Using PET-OMat-S as implemented in UPET 0.3.1, we computed the density, elastic constant C12, mean nearest-neighbour distance and shear modulus of 14 crystals of space group F-43m, and the table shows them side by side.

| crystal | density (g/cm³) | C12 (GPa) | mean nearest-neighbour distance (Å) | shear modulus (GPa) |
|---|---|---|---|---|
| ZrSiO4 | 2.14 | 94 | 1.69 | 20.11 |
| SnSiO4 | 2.56 | 99 | 1.67 | 22.02 |
| NaLiZr4O8 | 4.49 | 83 | 2.17 | 38.02 |
| TiNbAlMo | 6.62 | 145 | 2.78 | 39.19 |
| AlNiCu2 | 7.39 | 149 | 2.49 | 33.89 |
| LaCeCu4 | 8.25 | 60 | 2.82 | 17.21 |
| TiCu4Mo | 8.27 | 110 | 2.56 | 54.98 |
| ScHfMn4 | 8.77 | 110 | 2.60 | 18.55 |
| Fe2CoSn | 9.03 | 119 | 2.59 | 66.90 |
| CoCuAgMo | 9.83 | 101 | 2.62 | 34.68 |
| TiPd5 | 9.95 | 125 | 2.72 | 55.23 |
| HfCo4Mo | 11.10 | 131 | 2.52 | 81.48 |
| GdScIr4 | 15.23 | 162 | 2.80 | 76.60 |
| ZrInIr4 | 15.72 | 188 | 2.78 | 65.61 |

The highest shear modulus in the table belongs to HfCo4Mo, at 81.48 GPa, and the lowest shear modulus to LaCeCu4, at 17.21 GPa. A higher density generally goes with a higher shear modulus here, although individual crystals may not follow it. The rule does not hold for every pair. ScHfMn4 has a higher density than NaLiZr4O8 (8.77 g/cm³ against 4.49 g/cm³), yet a lower shear modulus (18.55 GPa against 38.02 GPa). LaCeCu4 and SnSiO4 likewise do not follow the rule. The density of LaCeCu4 is 8.25 g/cm³ and thus higher than that of SnSiO4 at 2.56 g/cm³, whereas the shear modulus of LaCeCu4, 17.21 GPa, is lower than that of SnSiO4, 22.02 GPa.